Crystals that contain chromium: computed density of states near the Fermi level, volume per atom and density

Below you find the density of states near the Fermi level, volume per atom and density for 10 crystals that contain chromium. The numbers are calculated values. We used PBEsol in VASP.

| crystal | structure | DOS within 0.2 eV of the Fermi level (states/eV per atom) | volume per atom (Å³) | density (g/cm³) |
|---|---|---|---|---|
| MnCrGe | P6_3/mmc | 1.324 | 11.88 | 8.4 |
| CrRu3N4 | P-6m2 | 0.665 | 9.12 | 9.4 |
| KCrAs | P4/nmm | 0.834 | 26.77 | 3.4 |
| CrNiPd2O4 | P2/m | 0.574 | 10.69 | 7.5 |
| Cr3NiSb4 | P-3m1 | 0.735 | 18.72 | 7.8 |
| CrB3 | R-3m | 0.204 | 7.77 | 4.5 |
| Sr2HfCrO6 | Fm-3m | 0.387 | 12.22 | 6.8 |
| Ta3Cr5 | P4/mmm | 0.607 | 13.59 | 12.3 |
| Cr3Si | Pm-3n | 0.685 | 11.12 | 6.9 |
| TiCrCo2Sb2 | R3m | 0.558 | 16.11 | 7.9 |

The density spans a range from 3.4 g/cm³ for KCrAs to 12.3 g/cm³ for Ta3Cr5. The density and the density of states near the Fermi level do not follow each other in any clear way in this set.